# Density of states near the Fermi level, formation energy and volume per atom computed for a set of crystals of space group Cm that contain germanium

Using PBEsol in the unnamed code, we computed the density of states near the Fermi level, formation energy and volume per atom of 7 crystals of space group Cm that contain germanium. The table summarizes these results.

| crystal | DOS within 0.2 eV of the Fermi level (states/eV per atom) | formation energy (eV/atom) | volume per atom (Å³) |
|---|---|---|---|
| Si4Ge3SnC2 | 0.074 | 0.22 | 17.39 |
| Si5Ge3C2 | 0.118 | 0.22 | 16.01 |
| NbW2SiGe5 | 0.315 | -0.20 | 14.96 |
| TaW2SiGe5 | 0.316 | -0.16 | 14.95 |
| VW2SiGe5 | 0.353 | -0.16 | 14.42 |
| TiW2Si3Ge3 | 0.310 | -0.31 | 14.30 |
| Co4SiGe3 | 0.520 | -0.36 | 12.55 |

In most cases, the crystals with a larger volume per atom also have a higher formation energy. Compare NbW2SiGe5 with VW2SiGe5. The volume per atom is larger for NbW2SiGe5 (14.96 Å³ against 14.42 Å³). The formation energy is lower for NbW2SiGe5 (-0.20 eV/atom against -0.16 eV/atom).